The density and maximum zone-centre phonon frequency without LO shift given here for 15 crystals that contain lithium were obtained by calculation, using PET-OMAD-S as implemented in UPET. The column with the mean atomic mass is derived from the formula of each crystal rather than calculated.

| crystal | mean atomic mass (u) | density (g/cm³) | max. phonon at Γ, no LO shift (cm⁻¹) |
|---|---|---|---|
| LiCuRhBi (F-43m) | 95.59 | 10.1 | 335.22 |
| LiIn5Se8 (F-43m) | 86.63 | 5.6 | 265.42 |
| Li2In2Te3S (C2) | 82.30 | 4.6 | 376.00 |
| LiGa2As2 (Cmmm) | 59.25 | 5.4 | 382.47 |
| Li2TlCuS2 (P-6m2) | 57.65 | 5.3 | 327.10 |
| NaLiSc2Se4 (P4/mmm) | 54.47 | 4.4 | 309.33 |
| Li2Ga5 (P4/mbm) | 51.79 | 5.3 | 367.25 |
| LiMgSn (half-Heusler) | 49.98 | 3.9 | 373.85 |
| LiInC (P6_3/mmc) | 44.59 | 4.8 | 551.23 |
| LiAs (NiAs type) | 40.93 | 4.3 | 586.12 |
| LiYS2 (R-3m) | 39.99 | 3.4 | 303.74 |
| LiPtClO6 (P312) | 37.05 | 5.8 | 709.55 |
| LiAl2Cu (Heusler) | 31.11 | 3.9 | 417.95 |
| NaLiPdH4 (I-4m2) | 20.05 | 3.0 | 1865.66 |
| LiBeP (P4/nmm) | 15.64 | 2.0 | 615.12 |

NaLiPdH4 has the highest maximum zone-centre phonon frequency without LO shift in this set, 1865.66 cm⁻¹, while LiIn5Se8 has the lowest, 265.42 cm⁻¹. Looking at the maximum zone-centre phonon frequency without LO shift and the mean atomic mass side by side, one tends to fall as the other rises. Compare LiGa2As2 with LiYS2. Although LiGa2As2 has the higher maximum zone-centre phonon frequency without LO shift (382.47 cm⁻¹, against 303.74 cm⁻¹ for LiYS2), its mean atomic mass of 59.25 u is higher than the 39.99 u of LiYS2. Li2In2Te3S and LiMgSn are a useful pair to compare. Their maximum zone-centre phonon frequency without LO shift is nearly equal, 376.00 cm⁻¹ and 373.85 cm⁻¹, while the mean atomic mass differs clearly, 82.30 u and 49.98 u. Calculations of this kind do not show whether all of these crystals can be made, and some of them exist only on paper.